Properties of crystals of space group C2/m: band gaps

This table contains band gaps of 11 crystals of space group C2/m, computed at the AM05 level with Quantum ESPRESSO. Structural relaxation had been carried out separately, with r2SCAN, prior to these calculations. The mean atomic mass is not a calculated result. It follows directly from the chemical formula.

```
crystal	band gap (eV)	mean atomic mass (u)
LaYO3	3.942	55.16
Sn2Pb3S5	0.000	101.93
Ca6Si2SO	0.599	34.47
Hf3SnO8	2.751	65.18
KTl2Bi3S6	0.847	105.60
HfTiSn2S8	0.149	60.02
Sc2Ge2O7	4.464	31.56
IrTe2	0.000	149.14
VWSi4	0.000	57.85
Hf8C3N3	0.000	107.57
Mg5SeS4	2.361	32.87
```

The 4 crystals that contain oxygen have a mean band gap of 2.939 eV, against 0.480 eV for the remaining crystals. Crystals with a larger band gap mostly have a lower mean atomic mass.

Not all crystals follow this pattern. For KTl2Bi3S6, the band gap is 0.847 eV and thus larger than the 0.000 eV of VWSi4, while the mean atomic mass of KTl2Bi3S6 (105.60 u) is higher than that of VWSi4 (57.85 u). Against the tendency as well, a mean atomic mass of 65.18 u is computed for Hf3SnO8, which is higher than the 34.47 u of Ca6Si2SO, although the band gap of Hf3SnO8 (2.751 eV) is larger than that of Ca6Si2SO (0.599 eV).